For 11 films that contain cobalt, the density of states near the Fermi level and net spin moment per atom were obtained from PBE calculations in GPAW and are collected in the following table.

```
crystal,crystal structure,film,DOS within 0.2 eV of the Fermi level (states/eV per atom),net moment per atom (μB)
Fe5Co2(001),–,"10 Å, Co at the surface",1.005,2.264
FeCoMo(001),–,"12 Å, Mo at the surface",1.130,1.361
FeCoB(010),Pbcm,10.1 Å,0.939,1.069
TiMnCo2(110),Heusler,4.1 Å,0.953,1.033
CoAg(11-20),R-3m,9.5 Å,1.073,0.892
CoCu(10-10),NiAs type,4.3 Å,0.938,0.867
CoCuAg(010),P2_1/m,5.4 Å,0.869,0.600
Al2CoPtRu2(110),P4mm,8.2 Å,0.964,0.401
Ga2FeCo3As2(001),–,"9 Å, Fe at the surface",0.806,0.357
BaCoNiAs2(100),I-4m2,4.0 Å,0.712,0.232
Co3Te4Se2(010),–,"9 Å, Se at the surface",0.732,0.174
```

A tendency for the density of states near the Fermi level to be higher in crystals whose net spin moment per atom is larger can be seen in the table. An exception is found for FeCoB(010) and CoAg(11-20). The net spin moment per atom of FeCoB(010) is larger (1.069 μB against 0.892 μB), yet its density of states near the Fermi level is lower (0.939 states/eV per atom against 1.073 states/eV per atom). An additional counterexample is provided by CoCu(10-10) relative to Al2CoPtRu2(110). The larger net spin moment per atom is found for CoCu(10-10) (0.867 μB, as opposed to 0.401 μB), while the density of states near the Fermi level of CoCu(10-10), at 0.938 states/eV per atom, is lower than that of Al2CoPtRu2(110) at 0.964 states/eV per atom. Averaged over the 4 crystals that contain iron, the net spin moment per atom is 1.263 μB. For the rest of the table, the average is 0.600 μB. Of all entries, Fe5Co2(001) shows the largest net spin moment per atom (2.264 μB) and Co3Te4Se2(010) the smallest (0.174 μB).